# Computed maximum atomic spin moment and density of states near the Fermi level of films with (111) faces

This table covers 10 films with (111) faces. The columns give maximum atomic spin moment and density of states near the Fermi level, calculated with WC using FLEUR MaX-R8.1. The geometries used here were relaxed with PBEsol first.

| crystal | crystal structure | film | max. spin moment of an atom (μB) | DOS within 0.2 eV of the Fermi level (states/eV per atom) |
|---|---|---|---|---|
| Mo3Se2O4(111) | – | 8 Å, Se at the surface | 1.24 | 0.54 |
| VNi2Si3(111) | – | 12 Å, V at the surface | 1.22 | 0.60 |
| Fe3Ge(111) | Cu3Au type | 8.3 Å | 2.29 | 0.70 |
| Co(111) | fcc | 18.0 Å | 1.76 | 1.07 |
| Fe3Ni(111) | Cu3Au type | 6.0 Å | 2.60 | 1.21 |
| Fe(111) | bcc | 8.9 Å | 2.63 | 1.27 |
| Mn3Ge(111) | Cu3Au type | 6.2 Å | 2.01 | 1.41 |
| FeRu(111) | – | 8 Å, Ru at the surface | 0.06 | 1.52 |
| FeCo(111) | – | 8 Å, Co at the surface | 1.48 | 1.57 |
| Ni(111) | fcc | 8.0 Å | 0.69 | 1.73 |

Fe(111) has the largest maximum atomic spin moment in the table, at 2.63 μB. FeRu(111) has the smallest, at 0.06 μB. No clear pattern links the maximum atomic spin moment to the density of states near the Fermi level in this set.